This table collects calculated density and effective electron mass for 8 crystals of space group C2/m. The method throughout is LDA, and the program is VASP 6.6.1. As a rule, LDA underestimates volumes slightly compared with measurement, so the densities come out slightly high.

```
crystal	density (g/cm³)	electron mass (mₑ)
Li5CuCl6	2.814	0.51
Al2O3	3.673	0.39
Y6InBN8	5.611	0.27
La2ScAlO6	6.370	0.89
LiTaO3	6.840	1.11
La2AlGaO6	7.128	0.68
Ba2YTaO6	7.346	0.64
La2AlBiO6	7.631	1.16
```

Of the crystals listed, La2AlBiO6 has the largest effective electron mass, at 1.16 mₑ, and Y6InBN8 has the smallest effective electron mass, at 0.27 mₑ. As a rule, crystals with a higher density also have a larger effective electron mass, though the tendency is not strict. Compare Y6InBN8 with Li5CuCl6: the density of Y6InBN8 is higher (5.611 g/cm³ against 2.814 g/cm³), while its effective electron mass is smaller (0.27 mₑ against 0.51 mₑ). This runs against the tendency. The 3 crystals that contain lanthanum have a mean effective electron mass of 0.91 mₑ. For the others the mean is 0.58 mₑ.